We calculated the minimum direct gaps of 13 crystals that contain gallium using AK13 as implemented in VASP. The table below collects the values. All crystal structures had been relaxed beforehand using r2SCAN. No calculation was needed for the mean atomic mass, which followed from each formula.

```
crystal,mean atomic mass (u),minimum direct gap (eV)
Ga3B2P5 (R3m),38.57,1.2
Ga7Sb2As2P3 (R3m),69.60,0.3
Ga2S3 (Cc),47.13,3.0
Ga3AlAs4 (P3m1),66.98,1.5
Ga2SbAs2P (Imm2),73.67,0.7
ScAl2GaN4 (P2/m),28.08,2.5
AlGaIn2As4 (R3m),78.25,0.9
AlGa3InSb5 (R3m),95.98,0.4
Ga3B2As5 (R3m),60.54,0.4
AlGa3P4 (P3m1),45.01,2.4
GaAgO2 (R-3m),52.40,2.5
AlGa3Sb4 (P3m1),90.40,0.7
AlGaIn2P4 (R3m),56.28,1.8
```

The minimum direct gap ranged from 0.3 eV for Ga7Sb2As2P3 to 3.0 eV for Ga2S3. Crystals with a larger minimum direct gap mostly had a lower mean atomic mass.

The tendency did not hold for AlGaIn2As4 and Ga3B2As5. Although AlGaIn2As4 had the larger minimum direct gap, 0.9 eV against 0.4 eV, its mean atomic mass was higher (78.25 u against 60.54 u). A similar departure appeared when GaAgO2 was set beside Ga3B2P5. Although the minimum direct gap of GaAgO2 was larger, at 2.5 eV to 1.2 eV, its mean atomic mass was higher, at 52.40 u against 38.57 u. For the 4 crystals that contain antimony, the average minimum direct gap was 0.5 eV. The remaining crystals averaged 1.8 eV.